### Computed band gap and mean nearest-neighbour distance for crystals that contain magnesium

We calculated the band gap and mean nearest-neighbour distance of 9 crystals that contain magnesium with PBEsol, using Quantum ESPRESSO, and collected the results in the table.

| crystal | structure | band gap (eV) | mean nearest-neighbour distance (Å) |
|---|---|---|---|
| MgAl4HgO8 | F-43m | 2.37 | 1.9515 |
| SrMgZrHfO6 | Pmm2 | 2.85 | 2.0845 |
| Mg2CdN2 | P-3m1 | 0.46 | 2.1803 |
| Mg2HgSeS2 | P3m1 | 0.61 | 2.4961 |
| MgZn3S4 | Pm-3m | 0.00 | 2.5278 |
| Mg3Sb2As2P2 | Cmm2 | 0.00 | 2.6444 |
| MgAg6 | I4/mmm | 0.00 | 2.8534 |
| MgPbSe2 | P4/mmm | 0.00 | 2.9205 |
| MgAl | Pmma | 0.00 | 2.9301 |

Crystals with a larger band gap mostly have a smaller mean nearest-neighbour distance. MgAl4HgO8 and SrMgZrHfO6 break the rule: SrMgZrHfO6 has a larger band gap (2.85 eV against 2.37 eV) and still a larger mean nearest-neighbour distance (2.0845 Å against 1.9515 Å). Band gaps calculated with PBEsol are usually smaller than measured ones. These calculations say nothing about whether each crystal can actually be made. Some exist only on paper.